**Calculated elastic constant C11 and c-axis Drude plasma energy of crystals of space group P-6m2**

This section collects the elastic constant C11 and c-axis Drude plasma energy of 10 crystals of space group P-6m2. Every value was obtained from r2SCAN calculations carried out in the unnamed code.

| crystal | C11 (GPa) | c-axis Drude plasma energy (eV) |
|---|---|---|
| TaMoN2 | 626 | 5.503 |
| TiTaN2 | 619 | 5.783 |
| RhRu3 | 578 | 6.261 |
| ZrMoN2 | 498 | 2.289 |
| CuRu3 | 498 | 5.300 |
| HfNbC2 | 441 | 3.194 |
| Mo2SbP | 267 | 5.674 |
| Nb2AsP | 259 | 2.537 |
| SrCdSi | 113 | 2.063 |
| BaAlGa | 86 | 1.623 |

At 626 GPa, the elastic constant C11 of TaMoN2 is highest among these crystals, and at 86 GPa, that of BaAlGa is lowest. Sorting the crystals by elastic constant C11 reveals a general tendency for the c-axis Drude plasma energy to be higher where the elastic constant C11 is higher. Comparing ZrMoN2 with Mo2SbP shows a departure from the tendency: ZrMoN2 has the higher elastic constant C11 (498 GPa versus 267 GPa) but the lower c-axis Drude plasma energy (2.289 eV versus 5.674 eV). Averaged over the 3 crystals that contain nitrogen, the elastic constant C11 is 581 GPa, compared with 320 GPa for the others.